**Table of distance to the site's neighbours, change in volume per atom and substitution energy for germanium-doped crystals**

For this part of the report, 9 germanium-doped crystals were calculated with MACE-MPA-0 in MACE, and their distance to the site's neighbours, change in volume per atom and substitution energy are given in the table.

```
crystal   crystal structure                                                                defect  mean distance to neighbours (Å)  change in volume (%)  substitution energy (eV)
La2O3                 P-3m1                                            Ge-doped, cell of 30 atoms                             2.94                   4.8                       7.0
TiTa2C3               P-3m1                                            Ge-doped, cell of 24 atoms                             2.42                   4.7                       4.1
AlGa2N3              Cmc2_1                                            Ge-doped, cell of 24 atoms                             1.90                   0.7                       3.0
Ga3InO6                  R3                                            Ge-doped, cell of 40 atoms                             1.97                   0.2                       1.0
BaGaCuP2              I-4m2                                            Ge-doped, cell of 25 atoms                             2.49                   1.1                       1.0
NbAlCo2             Heusler                                            Ge-doped, cell of 32 atoms                             2.57                  −0.1                       0.8
Cu4SbAs                P4mm  Ge-doped, +2.25% biaxial strain in the (001) plane, cell of 24 atoms                             2.70                  −0.2                       0.1
InAlN2                I-42d   Ge-doped, +1.2% biaxial strain in the (001) plane, cell of 32 atoms                             1.96                  −0.5                      −0.1
CaAl2           cubic Laves                                            Ge-doped, cell of 24 atoms                             2.86                  −0.4                      −0.3
```

Crystals with a larger change in volume per atom tended to have a higher substitution energy as well. The trend was broken by Ge-doped BaGaCuP2 and Ge-doped AlGa2N3: although the change in volume per atom of Ge-doped BaGaCuP2 (1.1 %) was larger than that of Ge-doped AlGa2N3 (0.7 %), its substitution energy (1.0 eV) was lower than that of Ge-doped AlGa2N3 (3.0 eV).

Of all the crystals in the table, Ge-doped La2O3 had the largest change in volume per atom (4.8 %), and Ge-doped InAlN2 had the smallest change in volume per atom (−0.5 %). Splitting the table into the 4 crystals that contain aluminium and the rest gave a mean change in volume per atom of −0.1 % for the first group and 2.1 % for the second.